In the table, 20 crystals of space group P4/mmm are listed together with their Fermi velocities, obtained from PBE calculations performed in SIESTA. The geometries were taken from an earlier relaxation with PBEsol. The mean atomic mass in the table is not a calculated result but follows from the chemical formula.

| crystal | mean atomic mass (u) | mean Fermi velocity (×10⁵ m/s) |
|---|---|---|
| NiPt | 126.9 | 2.76 |
| TiMo3 | 83.9 | 5.91 |
| Ti2MnIr | 85.7 | 3.80 |
| TaAlCo2 | 81.4 | 3.77 |
| V2CrAu | 87.7 | 2.68 |
| Mn2ZnNi | 58.5 | 3.28 |
| Ti2MnCo | 52.4 | 2.55 |
| NiMo | 77.3 | 3.92 |
| TiCuRu2 | 78.4 | 3.35 |
| Ni2SeO | 53.1 | 4.41 |
| LaZn2Re | 114.0 | 3.17 |
| AlGaRu2 | 74.7 | 4.50 |
| Ti2CuRu | 65.1 | 2.73 |
| V2CrFe | 52.4 | 2.43 |
| FeNiPt2 | 126.2 | 3.77 |
| LaZn2Fe | 81.4 | 2.52 |
| V2FeRu | 64.7 | 2.29 |
| LaMnAl2 | 62.0 | 2.77 |
| NbAl2Co | 51.5 | 3.59 |
| LaVZn2 | 80.2 | 2.42 |

Of the crystals listed, TiMo3 has the highest Fermi velocity, 5.91 ×10⁵ m/s, and V2FeRu has the lowest Fermi velocity, 2.29 ×10⁵ m/s. For the crystals listed here, the Fermi velocity and the mean atomic mass appear to be unrelated.